# The densities of states near the Fermi level of crystals of three elements

In this table you will find 10 crystals of three elements. I computed their densities of states near the Fermi level with WC, running FLEUR MaX-R8.1. The geometries used here come from an earlier relaxation with LDA, which is a different method. Unlike the other values, the mean atomic mass follows from the chemical formula and not from the calculations.

```
crystal                    mean atomic mass (u)  DOS within 0.2 eV of the Fermi level (states/eV per atom)
TiNbAl6 (C2/m)                            37.83                                                      0.320
Al6CuAg (P4/mmm)                          41.66                                                      0.357
Al2Co2Ni (P3m1)                           46.10                                                      1.214
Mg4As2Se (P4/mmm)                         46.58                                                      0.412
RbAgF3 (cubic perovskite)                 50.07                                                      0.257
Co2PtSi6 (P-3m1)                          53.50                                                      0.248
LaSc3B (Pm-3m)                            56.92                                                      1.405
Al2Cu3Ag3 (Pm)                            71.03                                                      0.266
Co3Ni3Pt2 (P4mm)                          92.88                                                      1.142
In2Cu3Ag3 (Pm)                            92.99                                                      0.293
```

If we sort the table by density of states near the Fermi level, Co2PtSi6 comes at one end with 0.248 states/eV per atom and LaSc3B at the other with 1.405 states/eV per atom. Here mean atomic mass and density of states near the Fermi level do not follow each other in any obvious way. The mean atomic mass hardly separates Co3Ni3Pt2 from In2Cu3Ag3, at 92.88 u and 92.99 u, while the density of states near the Fermi level does, at 1.142 states/eV per atom and 0.293 states/eV per atom.